I calculated formation energies for 8 crystals that contain zinc with PBE, using CP2K 2026.2. The results are collected in the table below. The mean atomic mass is given by the formula and was not part of the calculations.

```
crystal     structure  mean atomic mass (u)  formation energy (eV/atom)
MgZn2O3          P3m1                    34                      -1.813
ZnCdO2         Pmn2_1                    52                      -1.195
Zn3CdO4           R3m                    47                      -1.259
Zn3Cd2O5          R3m                    50                      -1.192
ZnAl2SnN4          Pm                    37                      -0.596
ZnCd2HgSe4       P3m1                   101                      -0.514
MgZnF4        P-42_1m                    28                      -2.856
Zn2AuSn2         Ccc2                   113                       0.029
```

I find the highest formation energy for Zn2AuSn2 (0.029 eV/atom) and the lowest for MgZnF4 (-2.856 eV/atom). The formation energy and the mean atomic mass tend to rise together: a higher formation energy usually comes with a higher mean atomic mass. ZnAl2SnN4 and ZnCdO2 are an exception. ZnAl2SnN4 has the higher formation energy (-0.596 eV/atom against -1.195 eV/atom). Yet its mean atomic mass is lower, at 37 u against 52 u.